# Results for crystals that contain bismuth: bulk modulus and mean nearest-neighbour distance

We calculate bulk modulus and mean nearest-neighbour distance for 7 crystals that contain bismuth with RPBE, running SIESTA 5.4.2, and list the results below. Unlike the other columns, the mean atomic mass is read off the formula rather than computed.

```
crystal     structure  mean atomic mass (u)  bulk modulus (GPa)  mean nearest-neighbour distance (Å)
BaAgBi       P6_3/mmc                151.39               33.08                                3.227
Ba2AgAuBi2      P-6m2                166.24               34.06                                3.211
Ba2AgAuBi2      P-3m1                166.24               34.28                                3.207
BaAuBi       P6_3/mmc                181.09               36.91                                3.203
GaInBiAs         Pmm2                117.11               37.17                                2.712
AlInBi2          Pmmm                139.94               41.60                                3.118
In7Au4Bi         Amm2                150.05               49.33                                2.923
```

The mean nearest-neighbour distance spans from 2.712 Å for GaInBiAs to 3.227 Å for BaAgBi. The bulk modulus and the mean nearest-neighbour distance tend to move in opposite directions: a higher bulk modulus usually comes with a smaller mean nearest-neighbour distance. AlInBi2 and GaInBiAs do not fit the tendency. With the higher bulk modulus (41.60 GPa against 37.17 GPa), AlInBi2 still has the larger mean nearest-neighbour distance (3.118 Å against 2.712 Å).